## Summary of band gaps for crystals that contain selenium

For 20 crystals that contain selenium, the band gaps were calculated in FLEUR MaX-R8.1 with LDA, and the table collects the results. Structural relaxation had been done separately, with r2SCAN+rVV10. The mean atomic mass needed no calculation beyond the formula.

```
crystal             band gap (eV)  mean atomic mass (u)
WSe2 (P6_3/mmc)             0.966                   114
Ge2SeS (Pmc2_1)             0.920                    64
Pb2SeS (Amm2)               0.736                   131
WMo3Te3Se3S2 (Pm)           0.621                    96
ScGeBi3Se7 (P3m1)           0.606                   108
Ge2Sn2Se3S (Pm)             0.520                    81
Mo2TeSe2S (P3m1)            0.508                    85
GeSnSe2 (Pmn2_1)            0.463                    87
Ge4SnTe4Se (R3m)            0.457                   100
Sn2TeSe (Pmn2_1)            0.382                   111
Ge2TeSe (Pmn2_1)            0.374                    88
As2Te2Se (R-3m)             0.333                    97
Pb4Se3S (Pmm2)              0.208                   137
Pb2SeS (P4mm)               0.205                   131
SnBiSbSe4 (R3m)             0.000                   109
HfPd4Te5Se5 (P3m1)          0.000                   109
Pd4SnTe5Se5 (P3m1)          0.000                   105
Sn4Se3S (Pmm2)              0.000                    93
TaReSe2S2 (P3m1)            0.000                    98
Hf2TiSe4S2 (P-3m1)          0.000                    87
```

The band gap and the mean atomic mass did not appear to be related in any clear way here. Averaged over the 6 crystals that contain germanium, the band gap was 0.557 eV, compared with 0.283 eV for the others.